This brief records the density of states near the Fermi level, volume per atom and formation energy calculated for 9 crystals that contain tellurium. All values came from PBE+D3(BJ) calculations run in GPAW 26.7.0.

| crystal | structure | DOS within 0.2 eV of the Fermi level (states/eV per atom) | volume per atom (Å³) | formation energy (eV/atom) |
|---|---|---|---|---|
| PtTe | rock salt | 0.519 | 20.86 | -0.20 |
| NbTeS | P-3m1 | 0.624 | 21.89 | -0.80 |
| NbMoTe2Se2 | P3m1 | 0.572 | 22.36 | -0.55 |
| Na2Ga2TeSe3 | P3m1 | 0.201 | 24.64 | -0.61 |
| TiTe2 | CdI2 type | 0.474 | 24.95 | -0.70 |
| GaAuTeS | R3m | 0.125 | 25.67 | -0.22 |
| Sn3TeSe5 | P3m1 | 0.183 | 26.30 | -0.32 |
| In3SbTe3Se3 | Pm | 0.180 | 27.59 | -0.31 |
| AlInTe3 | Cm | 0.276 | 28.90 | -0.27 |

- Where the volume per atom was larger, the density of states near the Fermi level was usually lower.
- An exception appeared between AlInTe3 and GaAuTeS. The volume per atom was 28.90 Å³ for AlInTe3 and 25.67 Å³ for GaAuTeS, but the density of states near the Fermi level was 0.276 states/eV per atom and 0.125 states/eV per atom, so the density of states near the Fermi level of AlInTe3 was higher.
- Na2Ga2TeSe3 and TiTe2 had nearly the same volume per atom (24.64 Å³ and 24.95 Å³) but clearly different densities of states near the Fermi level (0.201 states/eV per atom and 0.474 states/eV per atom).
- Of all entries, AlInTe3 gave the largest volume per atom (28.90 Å³) and PtTe the smallest (20.86 Å³).

Some of the crystals here exist only on paper, and the calculations did not indicate which of them can be made.